# Minimum direct gap and ionisation energy across sheets that contain antimony

This memo reports minimum direct gap and ionisation energy for 14 sheets that contain antimony. All values come from LDA calculations in GPAW 26.7.0. The structures are relaxed with r2SCAN+D3(BJ) first and then used as they are.

| crystal | form | minimum direct gap (eV) | ionisation energy (eV) |
|---|---|---|---|
| Bi2Sb4Te9 | 2 layers | 0.523 | 4.9 |
| Sb4Te5Se | single layer | 0.888 | 5.0 |
| BiSb5Te9 | single layer | 0.955 | 5.1 |
| BiSbTe2Se | 2 layers | 0.564 | 5.1 |
| Sb2TeSe2 | parallel, Se over Te | 0.495 | 5.3 |
| BiSbTe3 | single layer | 0.994 | 5.4 |
| Bi3SbTe3Se3 | single layer | 1.107 | 5.5 |
| BiSbSe3 | 3 layers | 0.287 | 5.6 |
| BiSb3Se6 | 2 layers | 0.370 | 5.6 |
| BiSbS2I2 | 2 layers | 1.495 | 5.7 |
| BiSbTeSe2 | single layer | 1.108 | 5.8 |
| SbAsI6 | single layer | 2.136 | 6.0 |
| SbI3 | single layer | 2.305 | 6.1 |
| YSbI6 | 2 layers | 2.607 | 6.2 |

At 6.2 eV, the ionisation energy of YSbI6 is the highest in the set. Bi2Sb4Te9 has the lowest, 4.9 eV. In general, where the minimum direct gap is larger, the ionisation energy is higher too. Compare Sb4Te5Se and BiSbSe3. The minimum direct gap of Sb4Te5Se is larger, 0.888 eV against 0.287 eV, yet its ionisation energy of 5.0 eV is lower than the 5.6 eV of BiSbSe3. Splitting the table, the 4 crystals that contain iodine give a mean ionisation energy of 6.0 eV, the remaining ones 5.3 eV.